# Debye temperature, elastic constant C44 and mean nearest-neighbour distance for a set of crystals of space group Im-3m

The table lists 17 crystals of space group Im-3m with their Debye temperature, elastic constant C44 and mean nearest-neighbour distance. All values were calculated with MACE-MPA-0 in MACE.

| crystal | elastic Debye temperature (K) | C44 (GPa) | mean nearest-neighbour distance (Å) |
|---|---|---|---|
| Cs4SnPb3Br12 | 131.1 | 4.6 | 3.232 |
| Cs4GePb3Br12 | 137.4 | 5.5 | 3.174 |
| Ca3Cd8 | 183.7 | 22.3 | 3.088 |
| Ca3Au8 | 112.5 | 16.7 | 2.879 |
| TaW7 | 363.9 | 129.9 | 2.765 |
| CoW7 | 344.2 | 134.7 | 2.723 |
| Mn3FeRu12 | 513.2 | 187.3 | 2.664 |
| V7Pt | 379.3 | 59.8 | 2.603 |
| V7Rh | 407.9 | 50.6 | 2.595 |
| Hf4Ni7Ge6 | 375.6 | 78.2 | 2.532 |
| Al5Co3 | 522.5 | 121.3 | 2.525 |
| Ti4Al6Co7 | 445.7 | 74.2 | 2.478 |
| Fe4Co3Ni | 482.1 | 140.9 | 2.475 |
| Mn3Fe5 | 464.3 | 142.8 | 2.441 |
| Ga4Co | 344.0 | 49.1 | 2.393 |
| Ti4Co7Si6 | 618.0 | 127.3 | 2.388 |
| Ga4Fe | 398.4 | 69.4 | 2.385 |

Crystals with a larger mean nearest-neighbour distance mostly have a lower Debye temperature. There are exceptions. Ga4Co and Mn3FeRu12 are a counterexample. With 2.664 Å against 2.393 Å, Mn3FeRu12 has the larger mean nearest-neighbour distance. But its Debye temperature is higher: 513.2 K, against 344.0 K for Ga4Co. Of all crystals here, Cs4SnPb3Br12 has the largest mean nearest-neighbour distance. Its value is 3.232 Å. The smallest mean nearest-neighbour distance belongs to Ga4Fe, with 2.385 Å.